Calculated with PBEsol in the unnamed plane-wave code: Young's modulus, elastic constant C13, transverse speed of sound and elastic constant C44 for 14 crystals that contain copper.

```
crystal,structure,Young's modulus (GPa),C13 (GPa),transverse speed of sound (km/s),C44 (GPa)
Al3NiCu,P3m1,214.75,59.5,4.3,87.03
CuPdSn,I4/mmm,104.24,111.3,2.0,44.14
HfCuN2,I4_1/amd,220.96,140.5,2.9,70.11
TiAlCuRh,P4mm,185.12,147.9,3.1,102.14
CuAuSn2,P-6m2,81.82,60.1,1.7,42.56
In2CuBiSe2,I-4m2,40.22,43.0,1.5,17.36
CuInS2,P-4m2,71.29,65.1,2.3,35.73
Al2CuAgS4,I-42m,73.32,71.0,2.7,35.10
ScCuTe2,I-42d,18.55,48.4,1.1,8.92
Ni2Cu7,P-31m,183.42,111.0,2.7,58.50
InCuSe2,I-42d,60.99,54.3,2.0,32.35
NbAlCuAg,P4mm,173.06,123.2,2.9,103.55
CdCu3SiSnO8,R3m,87.92,115.1,2.3,39.30
Al4Co2CuRu,I4/mmm,260.33,147.5,3.9,131.10
```

On the whole, elastic constant C13 follows elastic constant C44: the higher the elastic constant C44, the higher the elastic constant C13, with exceptions. One exception: the elastic constant C44 of Al3NiCu is higher than that of CdCu3SiSnO8, 87.03 GPa against 39.30 GPa, yet its elastic constant C13, 59.5 GPa, is lower than 115.1 GPa.

For the 3 crystals that contain indium, mean elastic constant C13 is 54.1 GPa. For all others it is 103.2 GPa. Elastic constant C13 is highest for TiAlCuRh (147.9 GPa) and lowest for In2CuBiSe2 (43.0 GPa).

These calculations do not show whether all of these crystals can be made. Some exist only on paper.